Values of volume per atom and density for 13 crystals of space group I4_1md are given below. They were calculated with UPET 0.3.1 at the PET-OMat-S level. The mean atomic mass needs no calculation. It is fixed by the formula.

```
crystal  volume per atom (Å³)  mean atomic mass (u)  density (g/cm³)
TiSiO4                   9.34                    23             4.15
TiVO4                   10.50                    27             4.29
TiNbO4                  11.55                    34             4.90
NbNO                    13.67                    41             4.98
GeSnO4                  11.22                    43             6.30
HfVO4                   11.52                    49             7.05
TiTaO4                  11.49                    49             7.05
TiMoN                   12.37                    53             7.06
HfSnO4                  12.69                    60             7.88
LaIrP                   20.91                   121             9.58
LaIrGe                  23.07                   135             9.69
IrWO4                   11.53                    73            10.56
WP                      14.68                   107            12.15
```

The volume per atom ranges from 9.34 Å³ for TiSiO4 to 23.07 Å³ for LaIrGe. Crystals with a higher mean atomic mass mostly have a larger volume per atom as well. The tendency does not hold for IrWO4 and NbNO. Here IrWO4 has the higher mean atomic mass, 73 u against 41 u, but a smaller volume per atom, 11.53 Å³ against 13.67 Å³. Splitting the table, the 3 crystals that contain iridium average 18.50 Å³ in volume per atom. The others average 11.90 Å³. Consider TiVO4 10.50 Å³, TiNbO4 11.55 Å³, TiTaO4 11.49 Å³. Only one element differs, moving down a group, but the volume per atom goes up and down.